For 10 crystals that contain hafnium, the formation energy, density of states near the Fermi level and mean nearest-neighbour distance were computed with optB86b-vdW. The program used was VASP. The table summarises the results.

```
crystal           formation energy (eV/atom)  DOS within 0.2 eV of the Fermi level (states/eV per atom)  mean nearest-neighbour distance (Å)
HfTa3Si2Ge2 (Pm)                     -0.3074                                                      0.572                               2.5887
ZrHfN2 (P-6m2)                       -1.9477                                                      0.267                               2.2694
ZrHfSi4 (F222)                       -0.5490                                                      0.317                               2.6471
HfTaSi4 (F222)                       -0.4828                                                      0.229                               2.5909
ZrHf2C3 (I4/mmm)                     -1.0463                                                      0.137                               2.3134
HfTi2MoC4 (P2/m)                     -0.7545                                                      0.384                               2.1774
Zr3HfSi2Ge2 (Pm)                     -0.8476                                                      0.227                               2.6519
Hf2Ag (I4/mmm)                       -0.1311                                                      0.421                               2.9881
HfMoGe (I4mm)                        -0.3090                                                      0.429                               2.7646
ZrHfTi2N4 (Pmm2)                     -1.8517                                                      0.288                               2.1795
```

Among these crystals, the formation energy is highest for Hf2Ag and lowest for ZrHfN2, with values of -0.1311 eV/atom and -1.9477 eV/atom respectively. Broadly speaking, the density of states near the Fermi level increases with the formation energy in this set, so that a higher formation energy generally means a higher density of states near the Fermi level. Not every crystal fits this picture. For HfTaSi4 the formation energy is -0.4828 eV/atom, which is higher than the -0.7545 eV/atom of HfTi2MoC4, but for HfTi2MoC4 the density of states near the Fermi level is 0.384 states/eV per atom, and that of HfTaSi4, 0.229 states/eV per atom, is lower. Of the crystals in the table, 5 contain zirconium. Their mean formation energy is -1.2485 eV/atom, whereas the remaining crystals have a mean of -0.3970 eV/atom.